## Sheets that contain selenium: mean nearest-neighbour distance and density of states near the Fermi level

For 7 sheets that contain selenium, mean nearest-neighbour distance and density of states near the Fermi level were calculated with PBE+D3(BJ) using VASP. The results are listed below.

```
crystal                  form  mean nearest-neighbour distance (Å)  DOS within 0.2 eV of the Fermi level (states/eV per atom)
NbSbSe4          single layer                                2.627                                                        0.2
NbSn2Se6         single layer                                2.647                                                        0.2
TiSeS     parallel, Se over S                                2.452                                                        0.2
TaMoSe4              2 layers                                2.554                                                        0.6
Fe2TeSe              2 layers                                2.434                                                        0.7
NbSeS     parallel, Se over S                                2.510                                                        0.9
NiSe                 2 layers                                2.352                                                        1.2
```

The table shows a tendency for mean nearest-neighbour distance to be smaller where density of states near the Fermi level is higher. The tendency does not hold for TaMoSe4 and TiSeS. With density of states near the Fermi level values of 0.6 states/eV per atom and 0.2 states/eV per atom, the mean nearest-neighbour distance of TaMoSe4 is larger: 2.554 Å against 2.452 Å.